The table lists ionisation energy and band gap for 14 films that contain strontium, calculated with HSE06@PBE in GPAW 26.7.0. Prior to these runs, each structure was relaxed with PBE.

| crystal | crystal structure | film | ionisation energy (eV) | band gap (eV) |
|---|---|---|---|---|
| SrLiSbS3(001) | P2_1/c | 12.1 Å | 5.5 | 2.5 |
| Sr2MgB2O6(100) | C2/m | 8.0 Å | 5.7 | 4.8 |
| SrH2(311) | fluorite | 10.6 Å | 4.5 | 2.8 |
| BaSrCl2F2(110) | Imma | 8.6 Å | 7.5 | 6.4 |
| BaSrO2(11-20) | R-3m | 5.7 Å | 3.8 | 2.3 |
| BaSr2MgO4(11-20) | – | 8 Å, Mg at the surface | 5.0 | 3.0 |
| SrClF(100) | P4/nmm | 10.4 Å | 7.6 | 6.4 |
| SrPbTe2(11-20) | R-3m | 4.7 Å | 5.3 | 2.8 |
| SrBr2(100) | Pnma | 17.3 Å | 7.6 | 5.5 |
| SrHfCO(11-20) | R3m | 5.2 Å | 3.2 | 0.9 |
| SrCaBr4(11-20) | R-3m | 10.4 Å | 6.8 | 4.8 |
| SrMoO4(001) | I4_1/a | 9.1 Å | 8.4 | 5.5 |
| SrF2(111) | fluorite | 10.2 Å | 9.5 | 8.3 |
| BaSrCl4(110) | – | 10 Å, Sr at the surface | 7.4 | 5.8 |

A higher ionisation energy mostly goes with a larger band gap. This does not hold for SrMoO4(001) and BaSrCl2F2(110). Although SrMoO4(001) has the higher ionisation energy (8.4 eV against 7.5 eV), its band gap of 5.5 eV is smaller than the 6.4 eV of BaSrCl2F2(110). The highest ionisation energy belongs to SrF2(111) (9.5 eV), the lowest to SrHfCO(11-20) (3.2 eV). Mean ionisation energy: 8.2 eV for the 3 crystals that contain fluorine, 5.7 eV for the others.